The table lists the maximum shift of a host atom and outward shift of the neighbours of 9 germanium vacancies. All values come from calculations with PET-OMat-S in UPET.

| crystal | crystal structure | defect | max. shift of a host atom (Å) | mean outward shift of neighbours (Å) |
|---|---|---|---|---|
| Ge3Sn | R3m | Ge vacancy (next to 3 Ge and 1 Sn), cell of 27 atoms | 2.12 | -0.5 |
| GePb2 | I-4m2 | Ge vacancy, cell of 29 atoms | 0.85 | -0.5 |
| Si7Ge7Sn2 | C2 | Ge vacancy (site 4 of 4), cell of 31 atoms | 0.70 | -0.3 |
| Ti3Co3SiGe2 | P-6 | Ge vacancy (next to 6 Co and 3 Ti), cell of 26 atoms | 0.57 | -0.2 |
| Si4Ge5Sn3 | P3m1 | Ge vacancy (site 5 of 5), cell of 35 atoms | 0.50 | -0.5 |
| TiNiGe | Pnma | Ge vacancy, cell of 23 atoms | 0.20 | -0.1 |
| Si3Ge3N8 | R3 | Ge vacancy, cell of 27 atoms | 0.16 | 0.0 |
| GeO2 | P4_2/mnm | Ge vacancy, −2% biaxial strain in the (001) plane, cell of 23 atoms | 0.08 | 0.1 |
| MnCo2Ge | Heusler | Ge vacancy, cell of 31 atoms | 0.05 | 0.0 |

Averaged over the 3 crystals that contain tin, the outward shift of the neighbours is -0.4 Å. The remaining crystals average -0.1 Å. The table shows a tendency for the outward shift of the neighbours to be smaller when the maximum shift of a host atom is larger. One exception involves the Ge vacancy in Si7Ge7Sn2 and the Ge vacancy in Si4Ge5Sn3. The maximum shift of a host atom of the Ge vacancy in Si7Ge7Sn2 (0.70 Å) exceeds that of the Ge vacancy in Si4Ge5Sn3 (0.50 Å), while its outward shift of the neighbours (-0.3 Å) is larger than that of the Ge vacancy in Si4Ge5Sn3 (-0.5 Å).